For 9 crystals of space group Cm, the table gives the longitudinal speed of sound, bulk modulus and Poisson's ratio, all calculated in SevenNet 0.13.0 at the SevenNet-0 level.

```
crystal     longitudinal speed of sound (km/s)  bulk modulus (GPa)  Poisson's ratio
Fe2CoNi                                    4.4               110.3             0.33
LaScTa2O8                                  4.8                88.0             0.27
In2Cd3GeO8                                 4.8               110.4             0.39
ScAlGaInS6                                 4.9                58.4             0.34
LuAlGaInO6                                 5.2               107.6             0.28
MgZnCdO3                                   5.6               112.3             0.37
MgZn4O5                                    6.0               126.0             0.36
Hf2Ti3NbN6                                 6.8               276.8             0.34
Si2GeO6                                    8.9               205.9             0.26
```

The highest bulk modulus in the table belongs to Hf2Ti3NbN6, at 276.8 GPa, and the lowest bulk modulus belongs to ScAlGaInS6, at 58.4 GPa. On the whole, a higher bulk modulus goes along with a higher longitudinal speed of sound in this table.

Fe2CoNi and ScAlGaInS6 go against the trend. With 110.3 GPa against 58.4 GPa, Fe2CoNi has the higher bulk modulus, yet its longitudinal speed of sound of 4.4 km/s is lower than the 4.9 km/s of ScAlGaInS6. In2Cd3GeO8 breaks the pattern too when set against LuAlGaInO6. Its bulk modulus is higher (110.4 GPa compared with 107.6 GPa), but the longitudinal speed of sound of In2Cd3GeO8 (4.8 km/s) is lower than that of LuAlGaInO6 (5.2 km/s). For the 3 crystals that contain indium, the mean bulk modulus comes to 92.1 GPa. The remaining crystals average 153.2 GPa.